# Computed band gap, volume per atom and density for crystals that contain oxygen

Using GPAW, WC calculations were carried out for 8 crystals that contain oxygen. The table holds their calculated band gap, volume per atom and density.

```
crystal           structure  band gap (eV)  volume per atom (Å³)  density (g/cm³)
Lu2SeO2               P-3m1          1.962                 15.96             9.59
LaLuO3                 P3m1          4.030                 14.33             8.39
Ba2ZrSnO6            P4/mmm          3.332                 14.30             6.74
Mg2ZnCdO4            P4/mmm          0.149                 10.63             5.67
Sr3SeO2               P-3m1          1.537                 20.63             5.01
TiGeO3     cubic perovskite          2.003                 11.35             4.93
ScAsO4                 Cmmm          0.766                 10.63             4.79
MgAlGaO4               Imma          3.841                 10.11             4.34
```

Crystals with a higher density mostly had a larger volume per atom as well. LaLuO3 (density 8.39 g/cm³, volume per atom 14.33 Å³) and Sr3SeO2 (density 5.01 g/cm³, volume per atom 20.63 Å³) did not fit: the crystal with the higher density had the smaller volume per atom. The density equals the mean atomic mass divided by the volume per atom. With mass in u and volume in Å³, multiplying by 1.6605 gave g/cm³.